Point defects in crystals that contain nitrogen and their change in volume per atom, substitution energy and distance to the site's neighbours

Each row of the table is one of 14 point defects in crystals that contain nitrogen. The columns give the change in volume per atom, substitution energy and distance to the site's neighbours from SevenNet-0 calculations. SevenNet was used for all of them.

| crystal | crystal structure | defect | change in volume (%) | substitution energy (eV) | mean distance to neighbours (Å) |
|---|---|---|---|---|---|
| Zr2Hf2C3N | R-3m | Pb-doped, cell of 32 atoms | 2.2 | 6.00 | 2.4966 |
| Y2Sc3N5 | Immm | C-doped, cell of 30 atoms | 0.9 | 3.18 | 2.3405 |
| Sc3Al2N5 | R-3m | Sn-doped, cell of 40 atoms | 1.5 | 2.89 | 2.1810 |
| MgSnN2 | P-6m2 | C-doped, cell of 32 atoms | 0.9 | 2.88 | 2.2485 |
| Zr2HfTi2NbN6 | Amm2 | V-doped, cell of 24 atoms | -2.6 | 1.84 | 2.1734 |
| Sc2GaInN4 | I4/mmm | Cd-doped, cell of 32 atoms | 1.9 | 1.36 | 2.3772 |
| HfTiN2 | P4/mmm | C-doped, cell of 32 atoms | 0.3 | 1.22 | 2.1914 |
| Nb4VC2N3 | P-6m2 | Mn-doped, cell of 40 atoms | -0.3 | 1.21 | 2.1235 |
| LaNiBN | P4/nmm | Fe-doped, cell of 32 atoms | 0.1 | 0.56 | 2.1000 |
| Nb2Cr2CN | P4mm | Zr-doped, cell of 24 atoms | 0.9 | -0.11 | 2.2305 |
| ZrN | I4/mmm | Sc-doped, +3% biaxial strain in the (001) plane, cell of 32 atoms | -0.3 | -0.70 | 2.3092 |
| HfTi2N3 | P-3m1 | O-doped, cell of 24 atoms | -0.1 | -1.40 | 2.2449 |
| AlIn4Sb3N2 | R3m | Se-doped, cell of 30 atoms | 2.2 | -1.47 | 2.7912 |
| Al2PN | C222 | O-doped, +0.8% biaxial strain in the (110) plane, cell of 32 atoms | -2.4 | -3.14 | 2.0938 |

- Fe-doped LaNiBN and O-doped Al2PN are a useful pair. They share nearly the same distance to the site's neighbours (2.1000 Å and 2.0938 Å). Yet their change in volume per atom is clearly different (0.1 % and -2.4 %).
- Crystals with a larger distance to the site's neighbours mostly have a larger change in volume per atom as well. This is a tendency, not a strict rule.
- Compare Sc-doped ZrN with Sn-doped Sc3Al2N5. The distance to the site's neighbours of Sc-doped ZrN is larger, 2.3092 Å against 2.1810 Å. But the change in volume per atom of Sc-doped ZrN is smaller, -0.3 % against 1.5 %.
- Among the crystals that contain titanium, 3 in all, the mean change in volume per atom is -0.8 %. Among the remaining ones it is 0.7 %.

Two conventions apply. The defects are neutral. Their energies refer to exchange of atoms with the pure elements.